**Crystals of space group R-3m: elastic constant C11 and mean nearest-neighbour distance**

This table collects calculated elastic constant C11 and mean nearest-neighbour distance for 15 crystals of space group R-3m, obtained with PET-OMat-S as implemented in UPET.

```
crystal	C11 (GPa)	mean nearest-neighbour distance (Å)
La2Mg17	72.77	3.0492
K4CuAs2	26.58	2.9347
LiY3Hg2Pd2	57.07	2.8764
In2Ni3Cu3	202.67	2.5908
LiGaS2	132.23	2.5244
Co3Pd	334.61	2.5003
TaAl4Co	77.36	2.4983
Cr3In2	97.96	2.4671
SiGe4	130.39	2.4504
Y3In2N5	294.20	2.4078
CoPdSi2Ge2	174.36	2.3988
CdFe2Co4Si	306.73	2.3896
Co4PdPt	289.59	2.2858
HfW4C5	464.60	2.1898
Hf3V2CN4	420.20	2.1736
```

Across the table, mean nearest-neighbour distance and elastic constant C11 tend to move in opposite directions: where the mean nearest-neighbour distance is larger, the elastic constant C11 is mostly lower. This does not hold for Co3Pd and CoPdSi2Ge2. The mean nearest-neighbour distance of Co3Pd is larger (2.5003 Å against 2.3988 Å), while its elastic constant C11 is higher (334.61 GPa against 174.36 GPa). Of all entries, HfW4C5 has the highest elastic constant C11 (464.60 GPa) and K4CuAs2 the lowest (26.58 GPa).